**Worked example with crystals that contain zirconium and their density, mean nearest-neighbour distance and density of states near the Fermi level**

We calculated the density, mean nearest-neighbour distance and density of states near the Fermi level for 11 crystals that contain zirconium and collected the results in the table below. The method was PBEsol, and the program was GPAW. Unlike the other columns, the mean atomic mass needed no calculation. We worked it out from the formula.

| crystal | structure | density (g/cm³) | mean atomic mass (u) | mean nearest-neighbour distance (Å) | DOS within 0.2 eV of the Fermi level (states/eV per atom) |
|---|---|---|---|---|---|
| ZrTi2NbSi4 | Cmmm | 5.29 | 49.0 | 2.620 | 0.575 |
| ZrTiC2 | P4/mmm | 5.94 | 40.8 | 2.244 | 0.158 |
| ZrAlNi | P-62m | 6.29 | 59.0 | 2.560 | 0.521 |
| ZrPdSiGe | Pm | 7.43 | 74.6 | 2.575 | 0.516 |
| ZrMoGe2 | R-3m | 7.69 | 83.1 | 2.584 | 0.673 |
| ZrGeSb | P4/nmm | 7.72 | 95.2 | 2.822 | 0.344 |
| Zr2TlC | P6_3/mmc | 9.22 | 99.7 | 2.500 | 0.289 |
| Zr3Au | Pm-3n | 9.68 | 117.7 | 2.803 | 1.059 |
| ZrWN | P3m1 | 11.70 | 96.4 | 2.152 | 0.309 |
| ZrHfNb2W2 | Imm2 | 12.23 | 137.2 | 2.848 | 0.904 |
| ZrTa3C4 | Pmmm | 12.49 | 85.3 | 2.228 | 0.324 |

As a rule, a higher density of states near the Fermi level went along with a larger mean nearest-neighbour distance in this table. The rule was a tendency, and it had exceptions. Not all crystals followed this. Compared with ZrGeSb, ZrMoGe2 had a higher density of states near the Fermi level, 0.673 states/eV per atom against 0.344 states/eV per atom, and still a smaller mean nearest-neighbour distance, 2.584 Å against 2.822 Å. The mean nearest-neighbour distance was largest for ZrHfNb2W2 at 2.848 Å and smallest for ZrWN at 2.152 Å.